For 13 point defects in crystals that contain oxygen, we calculated the gap between filled and empty levels and maximum atomic spin moment with PBEsol+U as implemented in SIESTA. The crystal structures had been relaxed beforehand with a different method, PBE.

\begin{tabular}{lrrrr}
\hline
crystal & crystal structure & defect & gap between filled and empty levels (eV) & max. spin moment of an atom (μB) \\
\hline
VCrO4 & Cmcm & 16.7\% Mo & 0.000 & 3.0 \\
MgZnO2 & R-3m & Cu-doped, +1\% biaxial strain in the (0001) plane, cell of 28 atoms & 0.000 & 0.6 \\
TiZn2O4 & P4\_122 & Zn-on-Ti antisite, cell of 28 atoms & 0.000 & 0.0 \\
NiO & R-3m & O vacancy, cell of 27 atoms & 1.923 & 1.6 \\
BaSrTi2O6 & P4mm & P-doped, cell of 40 atoms & 0.000 & 0.6 \\
NbFeO4 & I-4m2 & Mn-doped, cell of 48 atoms & 1.339 & 4.1 \\
ZrTiO4 & Pmn2\_1 & Al-doped, cell of 24 atoms & 0.047 & 0.2 \\
Mn3Zn2O8 & P6\_3mc & O vacancy (next to 3 Mn and 1 Zn), cell of 25 atoms & 0.249 & 3.7 \\
Mg2Zn3O5 & R-3m & Ag-doped, cell of 40 atoms & 0.000 & 0.3 \\
Mn3Cd2O8 & P6\_3mc & F-doped, cell of 26 atoms & 0.437 & 3.9 \\
AlInCu2O4 & C2/m & 25\% Pd & 0.040 & 0.4 \\
Ba2MnO3 & C2/c & O interstitial, cell of 25 atoms & 0.717 & 4.5 \\
HfZnFe2O6 & R3 & O vacancy (site 2 of 2), cell of 39 atoms & 0.448 & 4.1 \\
\hline
\end{tabular}

There is a tendency for the maximum atomic spin moment to be larger where the gap between filled and empty levels is larger. The tendency does not hold for Al-doped ZrTiO4 and VCrO4 with 16.7% Mo. Although Al-doped ZrTiO4 has a larger gap between filled and empty levels, 0.047 eV compared with 0.000 eV, its maximum atomic spin moment of 0.2 μB is smaller than the 3.0 μB of VCrO4 with 16.7% Mo. The comparison of the O vacancy in NiO with F-doped Mn3Cd2O8 also departs from the tendency. The gap between filled and empty levels is 1.923 eV for the O vacancy in NiO and 0.437 eV for F-doped Mn3Cd2O8, so it is larger for the O vacancy in NiO. The maximum atomic spin moment of the O vacancy in NiO, 1.6 μB, is nonetheless smaller than the 3.9 μB obtained for F-doped Mn3Cd2O8.